Band gaps across crystals of four elements

For this table we took 12 crystals of four elements and ran EV93 calculations in VASP to get their band gaps. We did not relax the structures in these runs. That had been done beforehand with r2SCAN. The mean atomic mass column came from the formulas, not from the calculations.

```
crystal     structure  mean atomic mass (u)  band gap (eV)
CuBC4N4         P-43m                    18            3.2
Mg2Al3GaO8         Cm                    23            4.5
Mg2AlGa3O8         Cm                    29            3.3
SiGeSn2O8       I-4m2                    39            2.1
CaLa2SiO6         R-3                    44            4.1
La2CdSiO6         R-3                    51            4.0
Cu2ZnSnS4        Ama2                    55            0.0
Cu2ZnSnS4        Aem2                    55            0.0
Ca8Bi3AsO2       Amm2                    75            1.1
CuAgBi2O4       P-6m2                    82            0.8
InTlTeS4          I-4                    82            1.4
CdCu2SnTe4      I-42m                   109            0.2
```

The 4 crystals that contain tin had a mean band gap of 0.6 eV, compared with 2.8 eV for the others. There was a rough trend the other way round: a larger band gap tended to come with a lower mean atomic mass. Take CaLa2SiO6 and CuBC4N4. CaLa2SiO6 had a larger band gap (4.1 eV vs. 3.2 eV) but a higher mean atomic mass (44 u vs. 18 u), which went against the trend.

Calculations of this sort did not show which of these crystals can be made, and some of them have only ever existed on paper.